## Crystals that contain titanium: density, volume per atom, shear modulus and bulk modulus

The table below lists the density, volume per atom, shear modulus and bulk modulus of 10 crystals that contain titanium. I calculated all values with PET-OMat-S in UPET.

| crystal | structure | density (g/cm³) | volume per atom (Å³) | shear modulus (GPa) | bulk modulus (GPa) |
|---|---|---|---|---|---|
| Ti3NbAl6Ni2 | P2/m | 4.762 | 14.99 | 56.4 | 126.61 |
| ZrHfTi4V2Si8 | Cmmm | 5.424 | 15.07 | 47.2 | 131.07 |
| Ti2NbCN2 | I4/mmm | 6.136 | 10.31 | 153.6 | 271.31 |
| Ba2TiMoO6 | Fm-3m | 6.269 | 13.63 | 89.2 | 151.75 |
| Ti4Ni4Si2GeSn | Pm | 6.525 | 14.29 | 66.8 | 151.06 |
| Ti2NiSn | Ama2 | 6.859 | 16.53 | 24.1 | 114.80 |
| TiTaAl2 | P4/mmm | 7.107 | 16.52 | 68.9 | 128.85 |
| Ti3TaCu2 | P4/mmm | 7.987 | 15.65 | 44.0 | 131.51 |
| Hf2Ti3W3Si8 | Pmm2 | 8.440 | 15.70 | 50.4 | 154.68 |
| Ti6CoNi2W3 | Cmmm | 9.493 | 14.80 | 53.3 | 167.19 |

The shear moduli range from 24.1 GPa for Ti2NiSn up to 153.6 GPa for Ti2NbCN2. As a rule of thumb, the shear modulus and the volume per atom pull in opposite directions here: where the shear modulus is higher, the volume per atom tends to be smaller. The rule does not hold for TiTaAl2 compared with ZrHfTi4V2Si8. Its shear modulus is higher (68.9 GPa versus 47.2 GPa), but its volume per atom is larger (16.52 Å³ versus 15.07 Å³). Keep in mind that calculations of this sort leave open whether all of these crystals can be made, and some exist only on paper.